### Calculated band gaps of crystals that contain gallium

Values of band gaps are given for 11 crystals that contain gallium. They were obtained from r2SCAN calculations run in VASP 6.6.1. The geometries were taken from a prior relaxation with PBEsol. Mean atomic masses are derived from the formulas, not from the calculations.

```
crystal              mean atomic mass (u)  band gap (eV)
Y5GaN6 (P-6m2)                       49.9           1.36
GaN (rock salt)                      41.9           1.11
YSc5GaN7 (Cm)                        34.4           0.69
Sr2NbGaN4 (P4mm)                     49.2           0.66
AlGaInAs3 (P3m1)                     72.7           0.63
Ga5InN6 (P2/m)                       45.6           0.54
Al2GaBAs4 (P3m1)                     54.3           0.27
GaInSbN (P3m1)                       80.1           0.00
Ga2In4Sb3As3 (Amm2)                  99.1           0.00
LuGaIn2 (P4/mmm)                    118.6           0.00
ScTaGa2As2 (F222)                    85.9           0.00
```

Crystals with a larger band gap tend to have a lower mean atomic mass. The trend does not hold for Y5GaN6 relative to YSc5GaN7: band gap 1.36 eV against 0.69 eV, mean atomic mass 49.9 u against 34.4 u. The crystal with the larger band gap thus has the higher mean atomic mass.